A survey of films that contain titanium by calculated mean nearest-neighbour distance and density of states near the Fermi level

The table below collects the calculated mean nearest-neighbour distance and density of states near the Fermi level of 8 films that contain titanium, obtained with LDA in Quantum ESPRESSO 7.5.

| crystal | crystal structure | film | mean nearest-neighbour distance (Å) | DOS within 0.2 eV of the Fermi level (states/eV per atom) |
|---|---|---|---|---|
| TiAlRu2(110) | – | 8 Å, Ti at the surface | 2.5493 | 0.803 |
| TiAl2Ru3(110) | – | 12 Å, Ti at the surface | 2.5283 | 0.626 |
| TiNi(001) | Cmcm | 9.2 Å | 2.4644 | 0.819 |
| TiNiCu(110) | I4mm | 6.5 Å | 2.4278 | 0.712 |
| TiSi(100) | Pnma | 9.6 Å | 2.4224 | 0.552 |
| HfTiN2(110) | P4/mmm | 6.5 Å | 2.1005 | 0.436 |
| TiMoN2(10-10) | P-3m1 | 4.9 Å | 2.0187 | 0.515 |
| Ti3NbN4(11-20) | R-3m | 7.4 Å | 2.0057 | 0.546 |

As a rule, the mean nearest-neighbour distance tends to be larger where the density of states near the Fermi level is higher. One exception is Ti3NbN4(11-20): its density of states near the Fermi level is higher than that of HfTiN2(110) (0.546 states/eV per atom against 0.436 states/eV per atom), yet its mean nearest-neighbour distance, 2.0057 Å, is smaller than that of HfTiN2(110), 2.1005 Å.